The table below gives the band gap, effective electron mass and effective hole mass of 7 crystals that contain tellurium, all calculated with LDA in GPAW. The calculations start from structures relaxed beforehand with r2SCAN. Band gaps from LDA tend to fall below the measured ones.

```
crystal            band gap (eV)  electron mass (mₑ)  hole mass (mₑ)
Zn3Te2Se (Imm2)              0.8                0.07            0.17
Zn2CdTe3 (Cmc2_1)            0.8                0.06            0.18
MgPbTeSe (R3m)               0.4                0.22            0.25
Be5CdTe6 (P31m)              2.3                0.24            0.32
Ge5Te4S (Cm)                 0.5                0.23            0.34
Cs2TeCl6 (Fm-3m)             2.6                0.62            2.24
Li2SnTeO6 (R3)               2.0                0.48            2.38
```

As a rule, though not without exceptions, the crystals whose band gap is larger also have the larger effective electron mass. One exception is Zn2CdTe3: its band gap of 0.8 eV is larger than the 0.4 eV of MgPbTeSe, but its effective electron mass, 0.06 mₑ, is smaller than that of MgPbTeSe, 0.22 mₑ. In this table the largest band gap belongs to Cs2TeCl6 (2.6 eV) and the smallest to MgPbTeSe (0.4 eV).